For 12 crystals that contain oxygen, the effective electron mass and effective hole mass were calculated with PBE using GPAW. The results are collected in the following table. Prior to these calculations, the structures had been relaxed with LDA.

| crystal | structure | electron mass (mₑ) | hole mass (mₑ) |
|---|---|---|---|
| VCd2AsO7 | C2/m | 1.91 | 1.868 |
| Li2MoSnO6 | R-3 | 1.09 | 1.773 |
| Ba2SrCaTi4O12 | Imm2 | 0.62 | 1.198 |
| Si2N2O | Cmc2_1 | 0.47 | 2.328 |
| Zr2GeSnO8 | Immm | 0.38 | 1.512 |
| MgGeO3 | R-3 | 0.35 | 2.034 |
| AlGaO3 | R3c | 0.35 | 1.500 |
| LaAl2BiO6 | R32 | 0.31 | 1.620 |
| Mg3ZnO4 | P3m1 | 0.31 | 1.006 |
| SiGeSn2O8 | Immm | 0.25 | 1.350 |
| Mg2ZnCdO4 | P3m1 | 0.24 | 1.108 |
| RbKSn2O3 | R-3m | 0.24 | 0.170 |

Ordering the crystals by effective electron mass shows that the effective hole mass mostly follows. Those with a larger effective electron mass usually have a larger effective hole mass. The trend does not hold for all pairs. The effective electron mass of Ba2SrCaTi4O12 is larger than that of LaAl2BiO6 (0.62 mₑ against 0.31 mₑ), but its effective hole mass is smaller (1.198 mₑ against 1.620 mₑ).